Crystals that contain lanthanum, maximum zone-centre phonon frequency without LO shift, volume per atom and bulk modulus

Here are calculated maximum zone-centre phonon frequency without LO shift, volume per atom and bulk modulus for 7 crystals that contain lanthanum. The calculations were done with MACE-MPA-0 in MACE.

| crystal | structure | max. phonon at Γ, no LO shift (cm⁻¹) | volume per atom (Å³) | bulk modulus (GPa) |
|---|---|---|---|---|
| LaLuCu2Te2O2 | P4mm | 411 | 19.592 | 70.11 |
| La2CoNiTe6 | R-3 | 162 | 26.462 | 62.72 |
| La3Al2Ga2Cl | Cm | 288 | 24.790 | 55.72 |
| La2FeBiO6 | P-6m2 | 665 | 16.441 | 120.74 |
| LaYTa2O8 | P2 | 763 | 13.438 | 127.80 |
| La4P2S3 | P-6m2 | 328 | 28.929 | 53.57 |
| LaTaGe2O6 | C2/m | 756 | 15.089 | 81.92 |

Of all entries, La4P2S3 has the largest volume per atom, at 28.929 Å³, and LaYTa2O8 has the smallest, at 13.438 Å³. As a rule, the higher the bulk modulus, the smaller the volume per atom, although the trend is not strict. One exception is La2CoNiTe6: its bulk modulus is higher than that of La3Al2Ga2Cl (62.72 GPa against 55.72 GPa), yet its volume per atom is larger (26.462 Å³ against 24.790 Å³). Mean volume per atom: 16.140 Å³ for the 4 crystals that contain oxygen, 26.727 Å³ for all others.